## Point defects in crystals that contain tellurium, calculated distance to the site's neighbours, change in volume per atom and substitution energy

Calculated distance to the site's neighbours, change in volume per atom and substitution energy for 13 point defects in crystals that contain tellurium. Method SevenNet-0, program SevenNet 0.13.0.

\begin{tabular}{lrrrrr}
\hline
crystal & crystal structure & defect & mean distance to neighbours (Å) & change in volume (\%) & substitution energy (eV) \\
\hline
Rb2Te & antifluorite & S-doped, cell of 24 atoms & 3.518 & -3.5 & 0.21 \\
In2SnTe & I-42d & P-doped, cell of 32 atoms & 2.654 & -1.2 & -0.20 \\
HgCdTe2 & R3m & Al-doped, cell of 28 atoms & 2.685 & -1.1 & -0.64 \\
Li5GaTeN2 & P4/mmm & Sb-doped, cell of 36 atoms & 2.887 & -0.9 & 0.55 \\
HgZnTe2 & P3m1 & Sb-doped, cell of 36 atoms & 2.682 & -0.2 & 0.65 \\
ZnHgTeSe & P3m1 & Br-doped, cell of 36 atoms & 3.013 & -0.1 & -0.81 \\
MgCdTe2 & P-4m2 & Sb-doped, cell of 32 atoms & 2.780 & 0.2 & 0.98 \\
Cd3TeSeS & P3m1 & Sb-doped, cell of 24 atoms & 2.760 & 0.2 & 0.90 \\
Re3MoTe4S4 & R3m & Al-doped, cell of 48 atoms & 2.332 & 0.3 & 0.70 \\
InCuTeS & R3m & Pt-doped, cell of 28 atoms & 2.544 & 0.6 & -0.21 \\
CuBiTeO & P4/nmm & F-doped, cell of 32 atoms & 2.533 & 0.8 & -0.13 \\
Pb7Te2S5 & C2/m & Sb-doped, cell of 28 atoms & 2.999 & 1.5 & 0.77 \\
Tl5Te3 & I4/mcm & S-doped, cell of 32 atoms & 3.559 & 2.5 & 0.01 \\
\hline
\end{tabular}

In this set, distance to the site's neighbours does not follow change in volume per atom in any clear way.

Energies are for neutral defects, with atoms taken from or returned to the pure elements.